### Computed values of transverse speed of sound, formation energy, mean nearest-neighbour distance and elastic constant C12 for crystals that contain iridium

Listed in the table are the transverse speed of sound, formation energy, mean nearest-neighbour distance and elastic constant C12 of 7 crystals that contain iridium, computed with PBE using the Quantum ESPRESSO code.

| crystal | structure | transverse speed of sound (km/s) | formation energy (eV/atom) | mean nearest-neighbour distance (Å) | C12 (GPa) |
|---|---|---|---|---|---|
| ZrIrSi3 | I4mm | 2.11 | -0.530 | 2.45 | 138.7 |
| Al2RhIr | P4/mmm | 3.00 | -1.002 | 2.60 | 161.2 |
| Al4RhIr3 | Im-3m | 2.92 | -0.962 | 2.61 | 169.2 |
| FeIr3 | Cu3Au type | 2.92 | -0.032 | 2.71 | 208.5 |
| NbIr3 | Cu3Au type | 3.32 | -0.613 | 2.77 | 213.2 |
| ZrIr3 | Cu3Au type | 2.94 | -0.733 | 2.81 | 201.8 |
| LiIn2Ir | Heusler | 1.96 | -0.312 | 2.83 | 92.6 |

At one end of the range is NbIr3, whose transverse speed of sound is highest in the table at 3.32 km/s, and at the other end is LiIn2Ir, whose transverse speed of sound is lowest, at 1.96 km/s. A higher elastic constant C12 and a higher transverse speed of sound tend to go together in these crystals, even if not every crystal fits the pattern. One exception is worth pointing out: FeIr3 has a higher elastic constant C12 than Al2RhIr (208.5 GPa against 161.2 GPa), but its transverse speed of sound is lower, 2.92 km/s compared with 3.00 km/s.